## Formation energy and band gap in a set of crystals of space group R3m that contain sulfur

Listed below are 15 crystals of space group R3m that contain sulfur together with their formation energy and band gap, as obtained from calculations with PBEsol in VASP. Mean atomic masses are also listed. They follow from the formula of each crystal rather than from the calculations.

| crystal | formation energy (eV/atom) | band gap (eV) | mean atomic mass (u) |
|---|---|---|---|
| ScAgS2 | -1.252 | 1.00 | 54 |
| Mg3CdSeS3 | -1.169 | 2.30 | 45 |
| MgBe3Se2S2 | -0.934 | 1.66 | 34 |
| Sc2CS | -0.848 | 0.71 | 33 |
| Mg2Pb3SeS4 | -0.848 | 0.22 | 88 |
| Mg2Cd6Se5S3 | -0.692 | 0.00 | 76 |
| CsS3F | -0.657 | 1.74 | 50 |
| Zn4Cd3Se3S4 | -0.651 | 0.68 | 69 |
| Zn2Cd3Se2S3 | -0.642 | 1.04 | 72 |
| MgZn4Hg3S8 | -0.618 | 0.79 | 72 |
| Be3Hg2Se3S2 | -0.484 | 0.00 | 73 |
| KS3Cl | -0.373 | 1.38 | 34 |
| Ge5Te2Se2S | -0.173 | 0.25 | 81 |
| CuBiS2 | -0.125 | 0.00 | 84 |
| Cu3AsSe3S | -0.020 | 0.00 | 67 |

Ordering the crystals by band gap shows that the mean atomic mass mostly runs the other way. Those with a larger band gap usually have a lower mean atomic mass. A counterexample is provided by CsS3F and Sc2CS. The former has the larger band gap, 1.74 eV as opposed to 0.71 eV, but the higher mean atomic mass, 50 u as opposed to 33 u.